For 8 crystals that contain caesium, the minimum direct gaps were calculated with PBE0@PBE, using GPAW, and are given in the following table. The geometries on which these values rest were obtained by relaxation with PBEsol. Mean atomic masses are included for reference. They are fixed by the formula and are not calculated quantities.

| crystal | structure | mean atomic mass (u) | minimum direct gap (eV) |
|---|---|---|---|
| Cs2SnPbBr6 | P4/m | 107.1 | 2.3 |
| CsAuSe | Cmcm | 136.3 | 3.5 |
| Cs2Ca2BrCl5 | Cmmm | 60.3 | 7.2 |
| Cs2PtCl6 | Fm-3m | 74.8 | 4.2 |
| Cs5Br2Cl3 | Cmmm | 93.1 | 6.8 |
| CsClO3 | Pnma | 43.3 | 8.0 |
| CsCdAs3O6 | R3 | 51.5 | 4.7 |
| CsKCl2 | R-3m | 60.7 | 7.1 |

- With respect to the minimum direct gap, the extremes are CsClO3 at 8.0 eV and Cs2SnPbBr6 at 2.3 eV.
- The minimum direct gap and the mean atomic mass tend to move in opposite directions across the table.
- A counterexample is provided by CsKCl2 and CsCdAs3O6. The minimum direct gap is 7.1 eV for CsKCl2 and 4.7 eV for CsCdAs3O6, so that of CsKCl2 is larger. The mean atomic mass is 60.7 u for CsKCl2 and 51.5 u for CsCdAs3O6, so that of CsKCl2 is higher.
- A mean minimum direct gap of 6.7 eV is found for the 5 crystals that contain chlorine, and one of 3.5 eV for the rest.